Below are ionisation energy and band gap of 6 films that contain barium, calculated with HSE06 using VASP. The structures used here had earlier been relaxed with PBEsol.

| crystal | crystal structure | film | ionisation energy (eV) | band gap (eV) |
|---|---|---|---|---|
| BaLiBi(11-20) | P-6m2 | 12.1 Å | 3.169 | 0.44 |
| BaHfN2(11-20) | R3m | 5.5 Å | 3.254 | 0.98 |
| Ba5P4(100) | Pnma | 8.3 Å | 2.362 | 0.99 |
| BaTe3(100) | P-42_1m | 7.9 Å | 5.685 | 1.73 |
| BaTe(110) | rock salt | 9.8 Å | 4.490 | 2.25 |
| Ba6Sr5Ca4S15(100) | – | 11 Å, Ca at the surface | 4.855 | 2.59 |

Ionisation energy ranges from 2.362 eV for Ba5P4(100) up to 5.685 eV for BaTe3(100). Crystals with a higher ionisation energy mostly have a larger band gap as well. BaLiBi(11-20) and Ba5P4(100) go against this: BaLiBi(11-20) has the higher ionisation energy of the two (3.169 eV against 2.362 eV), yet its band gap is smaller, 0.44 eV against 0.99 eV.